For 6 crystals of four elements, the band gap and effective electron mass were computed at the PBE level in CP2K and are listed here. We did not relax the structures again. They had been relaxed earlier with rev-vdW-DF2. The column for mean atomic mass came from the formula alone, not from the calculations.

```
crystal            mean atomic mass (u)  band gap (eV)  electron mass (mₑ)
HgWSeO6 (P-42_1m)                 62.16           2.15                1.11
WMoSe2S2 (P-6m2)                  83.64           0.57                0.64
W2Mo2Te7Se (P3m1)                127.65           0.55                0.56
HfSnSeS3 (P3m1)                   78.73           0.50                0.44
GeSnI2Br2 (R3m)                  100.82           1.80                0.37
Ge2BiSbS5 (P3m1)                  70.70           0.49                0.24
```

As a tendency, a larger effective electron mass went with a larger band gap in this table. W2Mo2Te7Se and GeSnI2Br2 went against the tendency. The effective electron mass was larger for W2Mo2Te7Se (0.56 mₑ) than for GeSnI2Br2 (0.37 mₑ), while the band gap of W2Mo2Te7Se (0.55 eV) was smaller than that of GeSnI2Br2 (1.80 eV). HgWSeO6 came out with the largest band gap, 2.15 eV, while Ge2BiSbS5 had the smallest band gap, 0.49 eV.